Here are the band gap, surface energy and work function for 9 films that contain indium. All values were calculated with PBE, using GPAW 26.7.0.

```
crystal          crystal structure    film  band gap (eV)  surface energy (J/m²)  work function (eV)
AlInPt(110)           half-Heusler  11.0 Å            0.0                    0.9               4.323
TaInS2(11-20)                P-6m2   6.7 Å            0.0                    1.0               4.238
In2Ni(101)                  I4/mcm   8.4 Å            0.0                    0.7               4.228
MgIn2N2(11-20)                R-3m   5.0 Å            0.0                    1.2               4.188
InAg(100)                     C2/m   4.9 Å            0.0                    0.5               4.090
SrIn2As2(11-20)           P6_3/mmc   6.5 Å            0.0                    0.7               3.962
InBi(100)                   P4/nmm  14.9 Å            0.0                    0.4               3.953
In2Bi(10-10)              P6_3/mmc   9.5 Å            0.0                    0.3               3.899
In2Cu(010)                    C2/m   8.9 Å            0.0                    0.4               3.889
```

Crystals with a larger work function mostly have a higher surface energy as well. AlInPt(110) and MgIn2N2(11-20) go against this. The work function of AlInPt(110) is larger (4.323 eV against 4.188 eV), but its surface energy is lower than that of MgIn2N2(11-20) (0.9 J/m² against 1.2 J/m²). The lowest surface energy belongs to In2Bi(10-10), at 0.3 J/m². The highest belongs to MgIn2N2(11-20), at 1.2 J/m².